**Calculated maximum atomic spin moment and density of states near the Fermi level for point defects in crystals that contain cobalt**

Using VASP 6.6.1 with PBEsol, the maximum atomic spin moment and density of states near the Fermi level of 7 point defects in crystals that contain cobalt were calculated, and they are listed in the following table.

| crystal | crystal structure | defect | max. spin moment of an atom (μB) | DOS within 0.4 eV of the Fermi level (states/eV per atom) |
|---|---|---|---|---|
| TaNbCo8Mo2 | P3m1 | Cr-doped, cell of 36 atoms | 1.949 | 1.480 |
| Co5Ni4 | I4/mmm | Au-doped, cell of 27 atoms | 1.666 | 1.093 |
| Fe3CoNiPt | P4mm | 8.33% Al | 2.760 | 0.948 |
| Fe2Co3Ni3 | Fmmm | 8.33% Al | 2.635 | 0.925 |
| Fe2Co3Cu3 | P4mm | 8.33% Zn | 2.609 | 0.872 |
| Co9Cu5 | P3m1 | 11.1% Fe | 2.252 | 0.864 |
| NbAl2Co | P4/mmm | 12.5% Hf | 0.691 | 0.767 |

Among these crystals, the density of states near the Fermi level is highest for Cr-doped TaNbCo8Mo2 (1.480 states/eV per atom) and lowest for NbAl2Co with 12.5% Hf (0.767 states/eV per atom). Comparing the maximum atomic spin moment with the density of states near the Fermi level across the table reveals no clear pattern.